For 13 crystals of two elements, Young's modulus, transverse speed of sound, longitudinal speed of sound and net spin moment per atom were calculated with PBEsol in VASP and are tabulated below.

| crystal | Young's modulus (GPa) | transverse speed of sound (km/s) | longitudinal speed of sound (km/s) | net moment per atom (μB) |
|---|---|---|---|---|
| GdZn (CsCl type) | 73.3 | 1.8 | 3.446 | 3.738 |
| EuO (rock salt) | 179.3 | 2.8 | 4.806 | 3.448 |
| Gd2O3 (P-3m1) | 131.7 | 2.4 | 4.925 | 2.800 |
| MnPt (R-3m) | 165.9 | 2.1 | 4.247 | 1.978 |
| GdPt3 (Cu3Au type) | 211.9 | 2.1 | 4.078 | 1.760 |
| EuB6 (Pm-3m) | 260.6 | 4.5 | 7.673 | 0.967 |
| NbFe3 (Cu3Au type) | 236.1 | 3.1 | 6.221 | 0.706 |
| Ni3Pd (Cmmm) | 247.1 | 3.1 | 5.807 | 0.567 |
| Ni7Cu (Fm-3m) | 251.9 | 3.2 | 6.069 | 0.480 |
| Fe3N4 (Fd-3m) | 279.3 | 4.1 | 8.451 | 0.404 |
| NiIr3 (Cu3Au type) | 437.1 | 2.9 | 5.353 | 0.363 |
| VPt3 (Cu3Au type) | 323.6 | 2.6 | 4.913 | 0.313 |
| VPd3 (Cu3Au type) | 254.1 | 3.0 | 5.609 | 0.300 |

Among these crystals, GdZn shows the largest net spin moment per atom and VPd3 the smallest, with 3.738 μB and 0.300 μB. Young's modulus and net spin moment per atom tend to move in opposite directions across the table. The trend does not hold for EuB6 and Ni3Pd: with a higher Young's modulus (260.6 GPa against 247.1 GPa), EuB6 has a larger net spin moment per atom (0.967 μB against 0.567 μB). The mean net spin moment per atom is 2.766 μB for the 3 crystals that contain gadolinium and 0.953 μB for all others.